Band gap, volume per atom, lattice parameter c and density across a set of crystals of space group Cmmm

Below are the band gap, volume per atom, lattice parameter c and density of 8 crystals of space group Cmmm. All values come from calculations with BLYP in Quantum ESPRESSO 7.5.

```
crystal  band gap (eV)  volume per atom (Å³)  c (Å)  density (g/cm³)
Ta3NbC4            0.0                  11.6   3.21           12.226
TiTa3C4            0.0                  11.3   3.18           11.692
Ta3AlC4            0.0                  11.2   3.16           11.425
ZrSiO4             1.5                  10.8   3.01            4.691
HfSiO4             1.9                  10.7   3.01            7.007
TiGeO4             1.2                  10.6   2.94            4.837
SnSiO4             1.6                  10.5   3.01            5.559
SiGeO4             2.4                   9.1   2.82            4.992
```

The volume per atom and the lattice parameter c tend to rise together: crystals with a larger volume per atom mostly show a larger lattice parameter c. Compare TiGeO4 and SnSiO4. Although the volume per atom of TiGeO4 is larger (10.6 Å³ against 10.5 Å³), its lattice parameter c (2.94 Å) is smaller than the 3.01 Å of SnSiO4. Usually, BLYP gives band gaps that are smaller than those measured. With BLYP, calculated volumes tend to be slightly too large, so the densities come out slightly too low.